**Maximum atomic spin moment and volume per atom of crystals that contain cobalt**

This covers 10 crystals that contain cobalt. For each one the table gives maximum atomic spin moment and volume per atom, calculated with r2SCAN in VASP.

```json
[
  {"crystal": "Fe3Co2Ni", "structure": "P4/mmm", "max. spin moment of an atom (μB)": 3.05, "volume per atom (Å³)": 11.41},
  {"crystal": "Mn4Co8PbSb3", "structure": "Pm-3m", "max. spin moment of an atom (μB)": 3.63, "volume per atom (Å³)": 13.46},
  {"crystal": "Mg4Zn2CoNiF16", "structure": "P-1", "max. spin moment of an atom (μB)": 2.77, "volume per atom (Å³)": 11.08},
  {"crystal": "VCo", "structure": "CsCl type", "max. spin moment of an atom (μB)": 1.51, "volume per atom (Å³)": 12.06},
  {"crystal": "LuCo5", "structure": "P6/mmm", "max. spin moment of an atom (μB)": 1.79, "volume per atom (Å³)": 13.39},
  {"crystal": "VAlCo2", "structure": "P4/mmm", "max. spin moment of an atom (μB)": 1.04, "volume per atom (Å³)": 11.71},
  {"crystal": "NbCo2Pt", "structure": "Heusler", "max. spin moment of an atom (μB)": 1.82, "volume per atom (Å³)": 13.91},
  {"crystal": "Mg3CoF8", "structure": "C2/m", "max. spin moment of an atom (μB)": 2.77, "volume per atom (Å³)": 10.94},
  {"crystal": "ZrCo2Sn", "structure": "Heusler", "max. spin moment of an atom (μB)": 1.24, "volume per atom (Å³)": 15.35},
  {"crystal": "Co3NiGe2", "structure": "Pm", "max. spin moment of an atom (μB)": 1.27, "volume per atom (Å³)": 11.40}
]
```

For volume per atom, ZrCo2Sn is at the top with 15.35 Å³. Mg3CoF8 is at the bottom with 10.94 Å³. In this set, volume per atom and maximum atomic spin moment look unrelated. The mean volume per atom is 11.30 Å³ for the 3 crystals that contain nickel. For all others it is 12.97 Å³.